Table of surface energy and mean nearest-neighbour distance for films that contain scandium

The table below lists the surface energy and mean nearest-neighbour distance of 8 films that contain scandium, which I calculated with PET-OMAD-S in UPET.

```
crystal        crystal structure    film  surface energy (J/m²)  mean nearest-neighbour distance (Å)
ScGaN2(11-20)               P3m1  10.2 Å                   1.39                                1.945
ScVB2(100)                Pmn2_1   9.2 Å                   2.73                                2.001
ScC(001)               rock salt   4.6 Å                   1.41                                2.287
ScNbSi2(010)              Pmc2_1  10.4 Å                   1.92                                2.515
Li2ScAg2(110)               C2/m   3.5 Å                   1.06                                2.608
ScAg2(110)                I4/mmm   5.0 Å                   1.19                                2.812
Sc2ZnPb(110)              P4/mmm   7.4 Å                   0.93                                2.904
Mg2Sc(10-10)            P6_3/mmc   8.3 Å                   0.86                                3.136
```

Surface energy and mean nearest-neighbour distance broadly move in opposite directions. Most crystals with a higher surface energy have a smaller mean nearest-neighbour distance. Not every crystal fits. Compared with ScGaN2(11-20), ScNbSi2(010) has a higher surface energy (1.92 J/m² versus 1.39 J/m²) but a larger mean nearest-neighbour distance (2.515 Å versus 1.945 Å). No crystal in the table exceeds ScVB2(100) in surface energy (2.73 J/m²), and none falls below Mg2Sc(10-10) (0.86 J/m²).